Using VASP with PBEsol, the shear modulus and density were calculated for 15 crystals of space group P4/mmm, and the results are gathered in the table.

\begin{tabular}{lrr}
\hline
crystal & shear modulus (GPa) & density (g/cm³) \\
\hline
HgPbSe2 & 21.67 & 9.167 \\
CsZn4AsN2 & 25.71 & 6.027 \\
CaPbSe2 & 29.81 & 6.216 \\
SrPbS2 & 31.25 & 5.698 \\
NaInO & 37.88 & 5.125 \\
SrLi2PbH6 & 45.67 & 4.988 \\
BaNbPO2 & 72.49 & 5.759 \\
Co2NiSn & 83.19 & 9.884 \\
Ti2BeRu & 87.49 & 6.341 \\
TaRh & 95.25 & 15.319 \\
MnCoNi6 & 105.79 & 9.087 \\
Sr2MnFeO6 & 106.77 & 5.804 \\
AlGaRu2 & 111.63 & 9.347 \\
LiTiO2 & 134.03 & 4.254 \\
TaNbCo6 & 146.51 & 11.305 \\
\hline
\end{tabular}

Among these crystals, TaNbCo6 has the highest shear modulus at 146.51 GPa, while HgPbSe2 has the lowest at 21.67 GPa. For these crystals, the density and the shear modulus appear to vary independently of each other.